The following table gives calculated maximum gap near the Fermi level and substitution energy for 8 rhenium-doped crystals. The calculations used r2SCAN and were carried out in the unnamed plane-wave code.

<table>
<tr><th>crystal</th><th>crystal structure</th><th>defect</th><th>max. gap near the Fermi level (eV)</th><th>substitution energy (eV)</th></tr>
<tr><td>MgO</td><td>rock salt</td><td>Re-doped, cell of 54 atoms</td><td>3.396</td><td>8.04</td></tr>
<tr><td>GaN</td><td>wurtzite</td><td>Re-doped, cell of 36 atoms</td><td>2.478</td><td>5.25</td></tr>
<tr><td>ScTaO4</td><td>P2/c</td><td>Re-doped, cell of 24 atoms</td><td>2.070</td><td>5.93</td></tr>
<tr><td>ZnS</td><td>P6_3mc</td><td>Re-doped, cell of 48 atoms</td><td>0.935</td><td>4.83</td></tr>
<tr><td>Ta3N5</td><td>Cmcm</td><td>Re-doped, cell of 48 atoms</td><td>0.773</td><td>4.50</td></tr>
<tr><td>ZnTe</td><td>zinc blende</td><td>Re-doped, cell of 32 atoms</td><td>0.638</td><td>4.76</td></tr>
<tr><td>InAs</td><td>zinc blende</td><td>Re-doped, cell of 32 atoms</td><td>0.387</td><td>3.09</td></tr>
<tr><td>SnS</td><td>Pnma</td><td>Re-doped, cell of 32 atoms</td><td>0.213</td><td>3.55</td></tr>
</table>

Sorting by substitution energy and by maximum gap near the Fermi level gives broadly similar orders, since crystals with a higher substitution energy tend to have a larger maximum gap near the Fermi level. A counterexample: Re-doped ScTaO4 (substitution energy 5.93 eV, maximum gap near the Fermi level 2.070 eV) and Re-doped GaN (substitution energy 5.25 eV, maximum gap near the Fermi level 2.478 eV). The substitution energy of Re-doped ScTaO4 is higher, yet its maximum gap near the Fermi level is smaller. The highest substitution energy in the table belongs to Re-doped MgO, and the lowest substitution energy belongs to Re-doped InAs.

The defect energies are for neutral defects, with atoms exchanged against the pure elements.